Mean nearest-neighbour distance and surface energy of films that contain sulfur

The table lists the mean nearest-neighbour distance and surface energy of 7 films that contain sulfur, all calculated with PET-OMAD-S in UPET 0.3.1.

| crystal | crystal structure | film | mean nearest-neighbour distance (Å) | surface energy (J/m²) |
|---|---|---|---|---|
| ZrS(001) | P4/nmm | 10.7 Å | 2.5984 | 0.283 |
| In2S3(10-10) | R-3c | 7.6 Å | 2.4766 | 0.311 |
| CdS(11-20) | wurtzite | 4.1 Å | 2.4480 | 0.346 |
| Zn5Se3S2(100) | I-4m2 | 8.0 Å | 2.3242 | 0.420 |
| Mg3HgSeS3(11-20) | P3m1 | 10.3 Å | 2.4335 | 0.453 |
| SnS(110) | Pnma | 9.4 Å | 2.5557 | 0.498 |
| Mg2SeS(100) | Pmmn | 9.4 Å | 2.5370 | 0.910 |

No clear relation between the mean nearest-neighbour distance and the surface energy appears in this table. Of the crystals in the table, Mg2SeS(100) has the highest surface energy, at 0.910 J/m², and ZrS(001) the lowest, at 0.283 J/m².